What follows is a table of volume per atom and formation energy for 8 crystals of space group Pmm2, all of it calculated with MACE-MPA-0+D3(BJ) in MACE.

```
crystal	volume per atom (Å³)	formation energy (eV/atom)
Ga2In2Sb3As	30.1	-0.096
Al2GaInP4	21.5	-0.428
In4BiSbP2	31.0	-0.027
ScNbBr2N2	19.7	-1.458
GaB3AsN3	12.3	-0.265
TiCdCl2O2	18.5	-2.020
Al2GaInSb4	30.2	-0.080
Ba2ZrTiO6	14.2	-3.382
```

The volumes per atom range from 12.3 Å³ for GaB3AsN3 up to 31.0 Å³ for In4BiSbP2. The volume per atom and the formation energy largely move in step: the larger the one, the higher the other, as a rule. The tendency does not hold for ScNbBr2N2 compared with GaB3AsN3. Although the volume per atom of ScNbBr2N2 is larger (19.7 Å³ against 12.3 Å³), its formation energy, -1.458 eV/atom, is lower than the -0.265 eV/atom of GaB3AsN3. On average, the volume per atom is 30.4 Å³ for the 3 crystals that contain antimony and 17.2 Å³ for the rest.